The numbers below are calculated, not measured. They give formation energy, volume per atom and density of states near the Fermi level for 9 crystals that contain rhodium, from PBEsol runs in VASP. The mean atomic mass only depends on the formula. It isn't one of the calculated values.

```
crystal,structure,mean atomic mass (u),formation energy (eV/atom),volume per atom (Å³),DOS within 0.2 eV of the Fermi level (states/eV per atom)
Al3AgPtRh,P4mm,81.1,-0.702,14.4,0.4
LiGa2Rh,Heusler,62.3,-0.568,13.4,0.4
Al3RhRu2,Cmmm,64.3,-0.809,13.1,0.7
Rh3W,P6_3/mmc,123.1,-0.300,13.9,0.7
Rh5Re3,Pmm2,134.1,-0.107,13.8,0.9
YRh5,P6/mmm,100.6,-0.264,16.3,1.2
Co3PtRh,R3m,95.0,0.075,12.3,1.3
FePd2Rh,Heusler,92.9,0.195,13.9,1.4
Ni2Rh7,P-31m,93.1,0.047,12.9,1.7
```

Crystals with a higher formation energy mostly have a higher density of states near the Fermi level as well. It's a tendency, not a rule. Compare LiGa2Rh with Al3RhRu2. LiGa2Rh has a higher formation energy (-0.568 eV/atom against -0.809 eV/atom). Its density of states near the Fermi level, though, is lower: 0.4 states/eV per atom against 0.7 states/eV per atom. Al3RhRu2 has the lowest formation energy here, -0.809 eV/atom. At the other end is FePd2Rh, with 0.195 eV/atom.